This entry collects density and elastic constant C11 of 9 crystals that contain indium. We calculated everything with PBEsol, using VASP.

```
crystal,density (g/cm³),C11 (GPa)
LuInN2 (I4_1/amd),10.19,302
In2Ni3Sn (P6/mmm),8.67,208
In2BiAs (P-4m2),6.49,71
Ti3InN (Pm-3m),6.33,192
SrIn2 (P6/mmm),6.09,82
CaIn2Te4 (I-4),5.33,52
MgInGe (half-Heusler),4.91,48
AlInAs2 (P-4m2),4.77,114
Cs2InAgCl6 (Fm-3m),4.16,50
```

LuInN2 comes out with the highest density, 10.19 g/cm³. The lowest density belongs to Cs2InAgCl6, at 4.16 g/cm³. Density and elastic constant C11 tend to go up together here: where the density is higher, the elastic constant C11 is mostly higher as well. In2BiAs and AlInAs2 don't fit this. The density of In2BiAs is higher (6.49 g/cm³ vs. 4.77 g/cm³), but its elastic constant C11 of 71 GPa is lower than the 114 GPa of AlInAs2.